Density and volume per atom of crystals that contain titanium

The density and volume per atom given here for 18 crystals that contain titanium are calculated values, obtained with r2SCAN in the unnamed plane-wave code. No calculation is involved in the mean atomic mass, which is given by the formula of each crystal.

```
crystal    structure  density (g/cm³)  mean atomic mass (u)  volume per atom (Å³)
Ti3Al          Fm-3m              4.3                  42.6                  16.6
BaTiO3          Amm2              6.0                  46.6                  13.0
CaTi2       P6_3/mmc              3.4                  45.3                  22.2
NaTiO2          R-3m              4.1                  25.7                  10.4
Ti3SnO8         Cmmm              5.0                  32.5                  10.8
Ti3C2          P-3m1              4.6                  33.5                  12.1
TiAu          P4/nmm             12.1                 122.4                  16.8
Ti2Co    cubic Laves              5.7                  51.6                  15.1
Ti2C           Fd-3m              4.5                  35.9                  13.3
Ti3AgN         Pm-3m              6.1                  53.1                  14.3
TiRh3     Cu3Au type             10.6                  89.1                  14.0
TiH         P4_2/mmc              4.1                  24.4                   9.9
TiAl3           I4mm              3.4                  32.2                  15.7
TiO3      Cu3Au type              4.9                  24.0                   8.1
TiHg2       fluorite             11.1                 149.7                  22.4
TiSi     zinc blende              2.6                  38.0                  24.3
TiO          WC type              5.5                  31.9                   9.6
TiN        rock salt              5.4                  30.9                   9.5
```

As a rule, crystals whose mean atomic mass is higher also have a larger volume per atom. One departure is seen for TiRh3, whose mean atomic mass of 89.1 u is higher than the 38.0 u of TiSi, while its volume per atom of 14.0 Å³ is smaller than the 24.3 Å³ of TiSi. Among the crystals listed, TiSi has the largest volume per atom, at 24.3 Å³, and TiO3 the smallest, at 8.1 Å³. Crystals that contain oxygen, 5 in number, average 10.4 Å³ in volume per atom, while the remaining crystals average 15.9 Å³.